# Computed mean nearest-neighbour distance, density and minimum optical phonon frequency, crystals of space group P4/mmm

Below are the mean nearest-neighbour distance, density and minimum optical phonon frequency for 11 crystals of space group P4/mmm. All values are my own calculations, done with MACE-MPA-0 in MACE.

| crystal | mean nearest-neighbour distance (Å) | density (g/cm³) | min. optical phonon at Γ (cm⁻¹) |
|---|---|---|---|
| CoRuSi2 | 2.45 | 7.72 | 121.2 |
| TiCo2Ag | 2.61 | 8.54 | 113.9 |
| Ba2HfRuO6 | 2.22 | 7.60 | 86.3 |
| Al2CuPt3 | 2.63 | 13.55 | 60.8 |
| CsPbI2Cl | 3.29 | 4.39 | -34.2 |
| Ba3CaSb2O | 2.84 | 3.98 | -105.2 |
| Eu2ZrTiO6 | 2.15 | 6.60 | -107.2 |
| Zr3SnPb2O9 | 2.27 | 7.10 | -165.4 |
| Mg2TiGeO6 | 2.03 | 4.06 | -226.6 |
| SrTiGa2O6 | 2.05 | 5.49 | -316.2 |
| ScTi2AlO6 | 2.01 | 3.98 | -394.5 |

CoRuSi2 has the highest minimum optical phonon frequency in the table, 121.2 cm⁻¹, and ScTi2AlO6 has the lowest minimum optical phonon frequency, -394.5 cm⁻¹. On the whole, the minimum optical phonon frequency is higher where the density is higher. An exception is SrTiGa2O6: its density is higher than that of Ba3CaSb2O (5.49 g/cm³ against 3.98 g/cm³), yet its minimum optical phonon frequency is lower (-316.2 cm⁻¹ against -105.2 cm⁻¹). Mean minimum optical phonon frequency: -175.5 cm⁻¹ for the 7 crystals that contain oxygen, 65.4 cm⁻¹ for the others.

A negative entry in the phonon column marks an imaginary frequency. I take that as a sign that this form of the structure is not stable.